The table below contains 8 crystals of space group P6_3/mmc that contain oxygen, together with their minimum optical phonon frequency, mean nearest-neighbour distance and effective electron mass as calculated in the unnamed plane-wave code with PBE.

| crystal | min. optical phonon at Γ (cm⁻¹) | mean nearest-neighbour distance (Å) | electron mass (mₑ) |
|---|---|---|---|
| LiScO2 | −108.79 | 1.86 | 0.6 |
| LiInO2 | −94.08 | 1.89 | 0.3 |
| AlInO3 | 90.45 | 1.96 | 0.3 |
| Zn4AlInO7 | 26.84 | 1.98 | 0.2 |
| Ca3BAsO3 | 76.86 | 1.98 | 0.3 |
| ScZn4InO7 | 27.27 | 2.01 | 0.2 |
| Sr3BAsO3 | 58.23 | 2.07 | 0.3 |
| BaTiO3 | −161.92 | 2.15 | 0.7 |

The mean nearest-neighbour distance and the effective electron mass show no clear relation in this table. The largest mean nearest-neighbour distance in the table belongs to BaTiO3, at 2.15 Å, and the smallest to LiScO2, at 1.86 Å. Negative values in the phonon table are to be read as imaginary frequencies. Where one occurs, the structure in this form is not stable. It should be borne in mind that such calculations do not establish whether every one of these crystals can be made. Some are known only on paper.